**Crystals of three elements: longitudinal speed of sound and entropy at 298 K**

This table holds calculated longitudinal speed of sound and entropy at 298 K for 12 crystals of three elements. The method was PBEsol, and the program was VASP 6.6.1.

| crystal | longitudinal speed of sound (km/s) | entropy at 298 K (J/(K·mol of atoms)) |
|---|---|---|
| MgZn3Se4 (Cm) | 4.35 | 36 |
| PbTiO3 (P4mm) | 4.24 | 25 |
| Nb2AsC (P6_3/mmc) | 7.04 | 23 |
| AlIn2N3 (P-3m1) | 6.95 | 20 |
| ZrCO4 (I4_1/amd) | 8.61 | 12 |
| ZnCd3Te4 (P-4m2) | 3.35 | 46 |
| InBN2 (I-42d) | 7.68 | 13 |
| ZrHfN2 (P-6m2) | 6.81 | 19 |
| Y4PS3 (Pm-3m) | 6.11 | 29 |
| BaPbF4 (P4/mmm) | 3.99 | 35 |
| Fe2SeS3 (Pm) | 7.55 | 19 |
| HfGeTe (P4/nmm) | 4.39 | 37 |

The entropy at 298 K is highest for ZnCd3Te4 and lowest for ZrCO4. The two values are 46 J/(K·mol of atoms) and 12 J/(K·mol of atoms). A higher entropy at 298 K usually goes with a lower longitudinal speed of sound in this table. The trend fails for Nb2AsC against ZrHfN2. Entropy at 298 K: 23 J/(K·mol of atoms) and 19 J/(K·mol of atoms). Longitudinal speed of sound: 7.04 km/s and 6.81 km/s. The longitudinal speed of sound of Nb2AsC is higher despite the higher entropy at 298 K. One more exception concerns HfGeTe and PbTiO3. The entropy at 298 K is 37 J/(K·mol of atoms) for HfGeTe and 25 J/(K·mol of atoms) for PbTiO3, so it is higher for HfGeTe. The longitudinal speed of sound is 4.39 km/s for HfGeTe and 4.24 km/s for PbTiO3. So HfGeTe has the higher longitudinal speed of sound here as well.